### Table of band gap and effective electron mass for crystals of four elements

The table covers 7 crystals of four elements. Its columns give the band gap and effective electron mass. Every value comes from a calculation with PBE in GPAW 26.7.0. All structures had first been relaxed with r2SCAN.

```json
[
  {"crystal": "Cs2NaYCl6", "structure": "Fm-3m", "band gap (eV)": 5.1, "electron mass (mₑ)": 1.5},
  {"crystal": "BaSrTi2O6", "structure": "P4/mmm", "band gap (eV)": 1.8, "electron mass (mₑ)": 0.6},
  {"crystal": "LuYSi2O7", "structure": "C2", "band gap (eV)": 4.9, "electron mass (mₑ)": 0.5},
  {"crystal": "CsKNb2O6", "structure": "P4/mmm", "band gap (eV)": 1.4, "electron mass (mₑ)": 0.4},
  {"crystal": "Ba2ZrPbO6", "structure": "Fm-3m", "band gap (eV)": 2.3, "electron mass (mₑ)": 0.4},
  {"crystal": "Ba2YInSe5", "structure": "Cmc2_1", "band gap (eV)": 1.2, "electron mass (mₑ)": 0.2},
  {"crystal": "Al3Ga2Sb4As", "structure": "Cm", "band gap (eV)": 0.6, "electron mass (mₑ)": 0.1}
]
```

For Cs2NaYCl6, the band gap is 5.1 eV. No other crystal here reaches that. At the other end stands Al3Ga2Sb4As, with 0.6 eV. The effective electron mass tends to follow the band gap. It is mostly larger where the band gap is larger. LuYSi2O7 and BaSrTi2O6 break the tendency. With 4.9 eV, the band gap of LuYSi2O7 is larger than the 1.8 eV of BaSrTi2O6. Its effective electron mass, 0.5 mₑ, is smaller than the 0.6 mₑ of BaSrTi2O6. The crystals that contain yttrium number 3. They have a mean band gap of 3.7 eV. For the rest it is 1.5 eV.

With PBE, calculated band gaps tend to be too small.